On the band gap, electron affinity and ionisation energy of films with (110) faces that contain phosphorus

The table below collects the band gap, electron affinity and ionisation energy of 18 films with (110) faces that contain phosphorus, all of which were calculated with r2SCAN in VASP 6.6.1. Before these calculations were carried out, the crystal structures had been relaxed with a different method, PBEsol.

| crystal | crystal structure | film | band gap (eV) | electron affinity (eV) | ionisation energy (eV) |
|---|---|---|---|---|---|
| BP(110) | zinc blende | 14.4 Å | 0.62 | 5.08 | 5.696 |
| CdGeP2(110) | I-42d | 6.1 Å | 0.76 | 4.86 | 5.620 |
| Be5Sn5Sb6P4(110) | – | 11 Å, P at the surface | 0.18 | 4.73 | 4.909 |
| AlP(110) | zinc blende | 13.6 Å | 1.36 | 4.64 | 6.002 |
| Al5As2P3(110) | – | 10 Å, As at the surface | 1.12 | 4.64 | 5.756 |
| AgAsPI(110) | Pmm2 | 5.5 Å | 0.55 | 4.35 | 4.897 |
| Al2AsP(110) | – | 8 Å, P at the surface | 1.53 | 4.28 | 5.807 |
| In2SbP(110) | – | 9 Å, P at the surface | 0.76 | 4.28 | 5.035 |
| Al2SbP(110) | – | 9 Å, P at the surface | 1.03 | 4.26 | 5.289 |
| Al3P2N(110) | – | 12 Å, N at the surface | 1.01 | 3.93 | 4.939 |
| InP(110) | zinc blende | 12.5 Å | 1.50 | 3.93 | 5.425 |
| LiZn2AgP2(110) | – | 8 Å, Ag at the surface | 0.77 | 3.74 | 4.511 |
| LiZn2CuP2(110) | – | 8 Å, Cu at the surface | 0.95 | 3.72 | 4.665 |
| GaP(110) | zinc blende | 3.8 Å | 2.09 | 3.70 | 5.795 |
| LiZnP(110) | – | 8 Å, Li at the surface | 1.64 | 2.57 | 4.208 |
| SrCaPBr(110) | – | 9 Å, Ca at the surface | 0.89 | 2.51 | 3.392 |
| NaPN2(110) | I-42d | 7.0 Å | 3.33 | 2.11 | 5.434 |
| Li4PC2N3(110) | Amm2 | 8.0 Å | 3.36 | 1.73 | 5.085 |

The band gap and the electron affinity tend to run in opposite directions here: a larger band gap usually goes together with a smaller electron affinity. An exception can be seen in Al2AsP(110) compared with SrCaPBr(110), since Al2AsP(110) has a larger band gap (1.53 eV as opposed to 0.89 eV) but a larger electron affinity (4.28 eV as opposed to 2.51 eV). The mean band gap is 2.57 eV among the 3 crystals that contain nitrogen and 1.05 eV among those that do not.